Calculated values of minimum direct gap, ionisation energy and electron affinity for films with (100) faces that contain oxygen

Calculations with HSE06 in the unnamed code were made for 8 films with (100) faces that contain oxygen, and the minimum direct gap, ionisation energy and electron affinity obtained from them are listed below.

| crystal | crystal structure | film | minimum direct gap (eV) | ionisation energy (eV) | electron affinity (eV) |
|---|---|---|---|---|---|
| ScZrTaO6(100) | P4_2nm | 4.8 Å | 5.597 | 8.8 | 3.3 |
| TeO2(100) | P2_12_12_1 | 10.7 Å | 4.059 | 7.4 | 3.5 |
| SrO2(100) | Cmcm | 5.2 Å | 3.897 | 5.0 | 1.1 |
| Ga2O3(100) | Pbcn | 3.7 Å | 3.616 | 7.6 | 4.0 |
| Ba2Cu2O3(100) | C2/m | 12.9 Å | 3.469 | 4.4 | 1.2 |
| Ca2SnO4(100) | Pbam | 5.7 Å | 2.800 | 6.2 | 3.4 |
| Ca2PtO4(100) | Pbam | 5.7 Å | 1.522 | 4.9 | 3.5 |
| Sr3SiO(100) | Pnma | 3.5 Å | 0.443 | 2.7 | 2.2 |

In most cases, a crystal with a higher ionisation energy than another also had a larger minimum direct gap. One exception was Ga2O3(100): its ionisation energy was higher than that of TeO2(100) (7.6 eV against 7.4 eV), yet its minimum direct gap, 3.616 eV, was smaller than the 4.059 eV of TeO2(100). The highest ionisation energy in the table was that of ScZrTaO6(100), 8.8 eV, and the lowest was that of Sr3SiO(100), 2.7 eV.